For 9 crystals of space group P4/mmm, I calculated the band gaps with TPSS in VASP 6.6.1, and the results are in the table below. Before these calculations, I relaxed the structures with r2SCAN. Only the mean atomic mass is not a result of the calculations, since it follows from the formula.

```
crystal     band gap (eV)  mean atomic mass (u)
Sr2Ti3PbO9           1.96                  44.7
Ti2AlCu              0.00                  46.6
K2PdCl4              1.56                  46.6
RhIr                 0.00                 147.6
K2PdF4               1.50                  37.2
K2PdBr4              1.31                  72.0
TaRu                 0.00                 141.0
LaYAl2O6             3.18                  37.8
Zr2TiIn              0.00                  86.3
```

Down the group, the band gap shows no steady trend: K2PdF4 1.50 eV, K2PdCl4 1.56 eV, K2PdBr4 1.31 eV. On the whole, the band gap falls as the mean atomic mass rises in this table. Sr2Ti3PbO9 doesn't follow this. Its mean atomic mass is higher than that of K2PdF4 (44.7 u against 37.2 u), yet its band gap, 1.96 eV, is larger than the 1.50 eV of K2PdF4.